The band gaps of crystals that contain zinc

We look at the band gaps of 8 crystals that contain zinc. The numbers are calculated, not measured. The method is LDA, and the program is SIESTA 5.4.2. The atomic positions and cells had already been relaxed with rVV10. The mean atomic mass follows from the formula, not from the calculations.

```
crystal             mean atomic mass (u)  band gap (eV)
ZnPbO2 (P2_1/m)                       76           1.55
ZnSnO2 (P2_1/m)                       54           1.30
ZnGe2SnO4 (Pmm2)                      49           1.25
ZnGeO2 (P2_1/m)                       43           1.13
ZnSn3O4 (Pmm2)                        61           0.76
ZnGeSn2O4 (Pm)                        55           0.73
ZnCuO2 (P2_1/m)                       40           0.00
ZnHgSn2O4 (P4/nmm)                    71           0.00
```

The series ZnGeO2 1.13 eV, ZnSnO2 1.30 eV, ZnPbO2 1.55 eV replaces one element by the next one down its group. The band gap goes up every time. In this table, knowing the mean atomic mass of a crystal tells us little about its band gap.

Band gaps calculated with LDA are usually smaller than measured ones.